8 point defects in crystals that contain scandium with their defect formation energy, outward shift of the neighbours and maximum shift of a host atom, calculated with rev-vdW-DF2 in VASP.

<table>
<tr><th>crystal</th><th>crystal structure</th><th>defect</th><th>defect formation energy (eV)</th><th>mean outward shift of neighbours (Å)</th><th>max. shift of a host atom (Å)</th></tr>
<tr><td>ScAlCl6</td><td>R3</td><td>Cl-on-Al antisite, cell of 32 atoms</td><td>8.39</td><td>0.27</td><td>0.50</td></tr>
<tr><td>ScB7N8</td><td>Cm</td><td>N vacancy (site 5 of 8), cell of 47 atoms</td><td>5.49</td><td>0.02</td><td>0.87</td></tr>
<tr><td>Sc2Ge2Te5</td><td>P-3m1</td><td>Ge-on-Te antisite (next to 3 Sc), cell of 36 atoms</td><td>3.09</td><td>0.10</td><td>0.11</td></tr>
<tr><td>ScGeSbSe4</td><td>R3m</td><td>Se vacancy (next to 3 Ge), cell of 27 atoms</td><td>2.41</td><td>−0.13</td><td>0.13</td></tr>
<tr><td>ScGe2SbTe5</td><td>P3m1</td><td>Te-on-Sb antisite, cell of 36 atoms</td><td>1.11</td><td>0.06</td><td>0.11</td></tr>
<tr><td>Sc2SnTe4</td><td>R-3m</td><td>Sn vacancy, cell of 27 atoms</td><td>0.57</td><td>0.00</td><td>0.11</td></tr>
<tr><td>Sc2MnGeTe5</td><td>P3m1</td><td>Mn vacancy, cell of 35 atoms</td><td>−0.25</td><td>0.00</td><td>0.25</td></tr>
<tr><td>Sc2GaAuTe5</td><td>P3m1</td><td>Sc-on-Au antisite, cell of 36 atoms</td><td>−3.06</td><td>0.00</td><td>0.10</td></tr>
</table>

The largest maximum shift of a host atom belongs to the N vacancy in ScB7N8 at 0.87 Å, the smallest maximum shift of a host atom to the Sc-on-Au antisite in Sc2GaAuTe5 at 0.10 Å. Defect formation energy and maximum shift of a host atom tend to rise together in this table. An exception is the Ge-on-Te antisite in Sc2Ge2Te5: its defect formation energy is higher than that of the Mn vacancy in Sc2MnGeTe5 (3.09 eV against −0.25 eV), yet its maximum shift of a host atom is smaller (0.11 Å against 0.25 Å). Mean maximum shift of a host atom: 0.14 Å for the 5 crystals that contain tellurium, 0.50 Å for the rest. Defect energies are for neutral defects, with atoms exchanged with the pure elements.